Computed mean nearest-neighbour distance and elastic constant C12 across crystals of space group R-3m

For 15 crystals of space group R-3m, the mean nearest-neighbour distance and elastic constant C12 shown below come from calculations with PET-OMat-S, run in UPET.

| crystal | mean nearest-neighbour distance (Å) | C12 (GPa) |
|---|---|---|
| Co3Ni3Cu2 | 2.422 | 146.45 |
| Ti2SiC | 2.268 | 102.45 |
| Zr5SiN8 | 2.058 | 135.71 |
| K5AuSb2 | 3.266 | 13.34 |
| LuTaP2Cl2 | 2.587 | 66.15 |
| PtSnO2 | 2.084 | 82.92 |
| Co2Ni3Si10 | 2.312 | 118.19 |
| Cu3Ru | 2.568 | 133.72 |
| Sn6BiAs3 | 2.962 | 37.47 |
| AlCoAg2 | 2.767 | 99.29 |
| NiSnTe2 | 2.793 | 35.04 |
| Pt4GeSe5 | 2.648 | 83.08 |
| Cd2BiCl | 3.067 | 39.09 |
| SiC4 | 1.610 | 93.26 |
| Ca2PBr | 2.934 | 20.95 |

Looking at elastic constant C12 alone, Co3Ni3Cu2 leads with 146.45 GPa, and K5AuSb2 trails with 13.34 GPa. As a rule, the elastic constant C12 falls as the mean nearest-neighbour distance rises in this table. Co3Ni3Cu2 and SiC4 go against this tendency. Co3Ni3Cu2 has the larger mean nearest-neighbour distance (2.422 Å against 1.610 Å), yet its elastic constant C12 is higher than that of SiC4: 146.45 GPa compared with 93.26 GPa.